**Computed densities of states near the Fermi level of selected crystals that contain niobium**

Here we collect calculated densities of states near the Fermi level for 12 crystals that contain niobium. The calculations used revTPSS and were run in VASP. We took the structures as relaxed with PBEsol and did not relax them again. Unlike the other columns, the mean atomic mass follows from the chemical formula and needs no calculation.

```json
[
  {"crystal": "NbVCN", "structure": "P4/mmm", "mean atomic mass (u)": 42, "DOS within 0.2 eV of the Fermi level (states/eV per atom)": 0.541},
  {"crystal": "NbVCN", "structure": "R3m", "mean atomic mass (u)": 42, "DOS within 0.2 eV of the Fermi level (states/eV per atom)": 0.410},
  {"crystal": "NbVN2", "structure": "P4/mmm", "mean atomic mass (u)": 43, "DOS within 0.2 eV of the Fermi level (states/eV per atom)": 0.687},
  {"crystal": "NbMoN2", "structure": "P4/mmm", "mean atomic mass (u)": 54, "DOS within 0.2 eV of the Fermi level (states/eV per atom)": 0.608},
  {"crystal": "NbVWSi6", "structure": "Fmm2", "mean atomic mass (u)": 55, "DOS within 0.2 eV of the Fermi level (states/eV per atom)": 0.318},
  {"crystal": "NbWO4", "structure": "Cmmm", "mean atomic mass (u)": 57, "DOS within 0.2 eV of the Fermi level (states/eV per atom)": 0.468},
  {"crystal": "Sr2NbBiO6", "structure": "P4/mmm", "mean atomic mass (u)": 57, "DOS within 0.2 eV of the Fermi level (states/eV per atom)": 0.130},
  {"crystal": "Hf2TiNbN4", "structure": "Pmmm", "mean atomic mass (u)": 69, "DOS within 0.2 eV of the Fermi level (states/eV per atom)": 0.381},
  {"crystal": "TiNbMo2", "structure": "C2/m", "mean atomic mass (u)": 83, "DOS within 0.2 eV of the Fermi level (states/eV per atom)": 1.076},
  {"crystal": "NbMoAs2", "structure": "Pmm2", "mean atomic mass (u)": 85, "DOS within 0.2 eV of the Fermi level (states/eV per atom)": 0.420},
  {"crystal": "NbWMo2", "structure": "C2/m", "mean atomic mass (u)": 117, "DOS within 0.2 eV of the Fermi level (states/eV per atom)": 0.439},
  {"crystal": "NbWMo2", "structure": "Cmmm", "mean atomic mass (u)": 117, "DOS within 0.2 eV of the Fermi level (states/eV per atom)": 0.448}
]
```

The density of states near the Fermi level and the mean atomic mass do not appear to be related in any clear way for these crystals. Looking at the density of states near the Fermi level column, the largest value is 1.076 states/eV per atom for TiNbMo2 and the smallest is 0.130 states/eV per atom for Sr2NbBiO6.

Calculations of this kind do not tell us whether all of these crystals can actually be made, and some of them exist only on paper.